# Table of mean nearest-neighbour distance, density of states near the Fermi level and work function for films with (010) faces that contain tin

For 10 films with (010) faces that contain tin, the mean nearest-neighbour distance, density of states near the Fermi level and work function were calculated with r2SCAN, using the unnamed plane-wave code, and are summarised in the table.

| crystal | crystal structure | film | mean nearest-neighbour distance (Å) | DOS within 0.2 eV of the Fermi level (states/eV per atom) | work function (eV) |
|---|---|---|---|---|---|
| InSn(010) | C2/m | 8.4 Å | 3.209 | 0.517 | 4.01 |
| AuPdSn8(010) | – | 12 Å, Sn at the surface | 2.796 | 0.389 | 4.14 |
| AuPtSn8(010) | C222 | 11.8 Å | 2.780 | 0.436 | 4.19 |
| CuSn4(010) | Ccce | 6.0 Å | 2.727 | 0.494 | 3.91 |
| SiSn2Pb(010) | P2_1/m | 8.9 Å | 2.668 | 0.325 | 4.58 |
| VSn2(010) | Fddd | 9.5 Å | 2.642 | 0.672 | 4.09 |
| Cu3AuSn4(010) | C2/m | 10.7 Å | 2.590 | 0.322 | 4.41 |
| Al2Cu2Sn(010) | – | 9 Å, Sn at the surface | 2.555 | 0.374 | 4.26 |
| Nb2VSn(010) | Ama2 | 3.7 Å | 2.546 | 0.959 | 4.73 |
| Ni3Ag2Sn2(010) | Cm | 6.0 Å | 2.508 | 0.673 | 4.45 |

The largest mean nearest-neighbour distance in the table is found for InSn(010) (3.209 Å), the smallest for Ni3Ag2Sn2(010) (2.508 Å). A larger mean nearest-neighbour distance mostly goes with a smaller work function. An exception is seen for SiSn2Pb(010) and Al2Cu2Sn(010): SiSn2Pb(010) has the larger mean nearest-neighbour distance of the two (2.668 Å against 2.555 Å), yet its work function is larger (4.58 eV against 4.26 eV). Another exception is given by AuPdSn8(010) and CuSn4(010). Although AuPdSn8(010) has a larger mean nearest-neighbour distance than CuSn4(010), 2.796 Å versus 2.727 Å, a work function of 4.14 eV is computed for it, which is larger than the 3.91 eV of CuSn4(010).